The table lists the densities of states near the Fermi level of 15 crystals of four elements, calculated with LAK in VASP. The calculations use geometries relaxed earlier with r2SCAN. The column for mean atomic mass is derived from the formula of each crystal and involves no calculation.

```
crystal      structure  mean atomic mass (u)  DOS within 0.2 eV of the Fermi level (states/eV per atom)
K2PbClF6         Fm-3m                 43.48                                                      0.881
HfTaWC           P-6m2                138.82                                                      0.717
BaFe2AsP          I4mm                 70.98                                                      0.557
ZrAlInC          P-6m2                 61.26                                                      0.520
Zr2TiWSi4           Pm                 65.81                                                      0.452
ZrHf2TaSi4        Pmm2                 92.69                                                      0.392
IrPbAsP           P3m1                126.33                                                      0.381
Li4NiHg2Sn         R3m                 75.79                                                      0.315
AlPd6BBi           P-6                 98.37                                                      0.286
ZrHf4CN4          Imm2                 87.32                                                      0.276
Zr2HfCN2         P-3m1                 66.83                                                      0.263
Sr2HfNbO6       P4/mmm                 54.26                                                      0.250
Zr3HfSi2Ge2         Pm                 81.70                                                      0.229
Ba2CdGeO5         Pmm2                 59.97                                                      0.147
LiTa2AgS6         Cmmm                 66.91                                                      0.112
```

The density of states near the Fermi level ranges from 0.112 states/eV per atom for LiTa2AgS6 to 0.881 states/eV per atom for K2PbClF6. No consistent trend links the density of states near the Fermi level to the mean atomic mass across these crystals.